## Band gaps of crystals that contain tantalum

Here are 15 crystals that contain tantalum, with their band gaps as calculated with HSE06@PBE using GPAW. The structures themselves come from an earlier relaxation with r2SCAN. Unlike the other columns, the mean atomic mass needs no calculation, since the formula alone fixes it.

```json
[
  {"crystal": "Ba2Ta2O7", "structure": "Imma", "mean atomic mass (u)": 68, "band gap (eV)": 4.804},
  {"crystal": "TaNbAl2O8", "structure": "Pnc2", "mean atomic mass (u)": 38, "band gap (eV)": 4.947},
  {"crystal": "TaNbSe5", "structure": "P1", "mean atomic mass (u)": 96, "band gap (eV)": 0.812},
  {"crystal": "Ta3NbO10", "structure": "Pm", "mean atomic mass (u)": 57, "band gap (eV)": 4.739},
  {"crystal": "Ta2O5", "structure": "Pmm2", "mean atomic mass (u)": 63, "band gap (eV)": 3.850},
  {"crystal": "LaTaSiGeO8", "structure": "I-4m2", "mean atomic mass (u)": 46, "band gap (eV)": 5.069},
  {"crystal": "Ba3Ta2PbO9", "structure": "P6_3/mmc", "mean atomic mass (u)": 75, "band gap (eV)": 4.170},
  {"crystal": "TaAlO4", "structure": "P2/c", "mean atomic mass (u)": 45, "band gap (eV)": 5.508},
  {"crystal": "YTaO4", "structure": "P2/c", "mean atomic mass (u)": 56, "band gap (eV)": 5.968},
  {"crystal": "Ba3Ta2SnO9", "structure": "P6_3/mmc", "mean atomic mass (u)": 69, "band gap (eV)": 3.224},
  {"crystal": "La2TaNbO8", "structure": "C2", "mean atomic mass (u)": 57, "band gap (eV)": 5.769},
  {"crystal": "YTaS4", "structure": "C2/c", "mean atomic mass (u)": 66, "band gap (eV)": 1.490},
  {"crystal": "NaTaO3", "structure": "R-3", "mean atomic mass (u)": 50, "band gap (eV)": 6.589},
  {"crystal": "LuTaO4", "structure": "Imm2", "mean atomic mass (u)": 70, "band gap (eV)": 4.751},
  {"crystal": "LiTaO3", "structure": "R3c", "mean atomic mass (u)": 47, "band gap (eV)": 5.711}
]
```

Looking at band gap alone, NaTaO3 leads with 6.589 eV, and TaNbSe5 trails with 0.812 eV. As a rule, the band gap falls as the mean atomic mass rises in this table. YTaO4 and TaNbAl2O8 go against this tendency. YTaO4 has the higher mean atomic mass (56 u against 38 u), yet its band gap is larger than that of TaNbAl2O8: 5.968 eV compared with 4.947 eV. Some of these crystals exist only on paper, and calculations of this kind cannot show which of them can be made.